**Table of longitudinal speed of sound, transverse speed of sound and volume per atom for crystals that contain antimony**

Below are longitudinal speed of sound, transverse speed of sound and volume per atom of 10 crystals that contain antimony. All values were calculated with SevenNet-0 using SevenNet.

| crystal | structure | longitudinal speed of sound (km/s) | transverse speed of sound (km/s) | volume per atom (Å³) |
|---|---|---|---|---|
| Sn2BiSbO7 | Imma | 5.7 | 3.0 | 13.825 |
| V6SnSb | Pm-3 | 5.3 | 2.5 | 15.177 |
| Ta3Sb | Pm-3n | 4.7 | 2.3 | 18.635 |
| Y3Ga2Ir2Sb2 | C2/m | 3.5 | 1.6 | 21.428 |
| Pd3Sb4 | C2/m | 3.4 | 1.1 | 22.036 |
| V3Sb7 | Im-3m | 3.6 | 1.6 | 22.435 |
| NaSbSe2 | R-3m | 3.6 | 1.9 | 26.614 |
| Ga3InSb2AsP | Cm | 3.7 | 1.9 | 27.376 |
| Al4Sb3As | Cm | 4.4 | 2.2 | 28.330 |
| GaInSb2 | P3m1 | 3.1 | 1.5 | 33.286 |

The transverse speed of sound and the longitudinal speed of sound tend to increase together across the table. GaInSb2 and Pd3Sb4 go against this: GaInSb2 has the higher transverse speed of sound (1.5 km/s against 1.1 km/s), yet its longitudinal speed of sound is lower, 3.1 km/s against 3.4 km/s. Sn2BiSbO7 has the highest transverse speed of sound in the table, 3.0 km/s, and Pd3Sb4 the lowest, 1.1 km/s.